**A table of longitudinal speed of sound, Debye temperature and density for crystals of space group P-3m1 that contain ruthenium**

This table collects calculated longitudinal speed of sound, Debye temperature and density for 9 crystals of space group P-3m1 that contain ruthenium, obtained with PET-MAD-S 1.6 in UPET 0.3.1.

```
crystal   longitudinal speed of sound (km/s)  elastic Debye temperature (K)  density (g/cm³)
HfRu2N3                                  6.4                            523            11.52
Sc2AlRu3                                 5.6                            391             7.58
Sc3CuRu2                                 5.2                            350             6.77
Nb4Ru2CN                                 5.9                            366             9.05
ScAl2Ru3                                 6.1                            447             7.76
AlCu2Ru                                  5.4                            392             8.22
Al6Cu2Ru                                 6.2                            435             4.43
Ru2SiGe                                  6.2                            494             9.67
Ru3WN4                                   5.2                            372            11.03
```

As a tendency, the Debye temperature increases with the longitudinal speed of sound, so crystals with a higher longitudinal speed of sound mostly show a higher Debye temperature. Nb4Ru2CN goes against this tendency: its longitudinal speed of sound is higher than that of AlCu2Ru (5.9 km/s against 5.4 km/s), yet its Debye temperature is lower (366 K against 392 K). The Debye temperature ranges from 350 K for Sc3CuRu2 to 523 K for HfRu2N3.